# Calculated longitudinal speed of sound and bulk modulus for crystals of three elements

Using MACE 0.3.16 with MACE-MPA-0, the longitudinal speed of sound and bulk modulus were calculated for 7 crystals of three elements. The table shows the results.

| crystal | longitudinal speed of sound (km/s) | bulk modulus (GPa) |
|---|---|---|
| Al2Fe6C (P4/mmm) | 6.9 | 200 |
| ScAlO3 (R3) | 9.1 | 192 |
| AlSbO4 (I-4) | 3.3 | 17 |
| Mg7Se6S (Imm2) | 5.0 | 50 |
| Ni2SbAs (P-6m2) | 4.8 | 118 |
| MnCo2B (Pnma) | 6.3 | 179 |
| Mg2Cu3O5 (Imm2) | 5.7 | 115 |

Al2Fe6C has the highest bulk modulus in the table, 200 GPa, and AlSbO4 the lowest, 17 GPa. A higher longitudinal speed of sound mostly goes with a higher bulk modulus in this table. Compare ScAlO3 with Al2Fe6C. The longitudinal speed of sound of ScAlO3 is higher (9.1 km/s against 6.9 km/s), while its bulk modulus is lower (192 GPa against 200 GPa).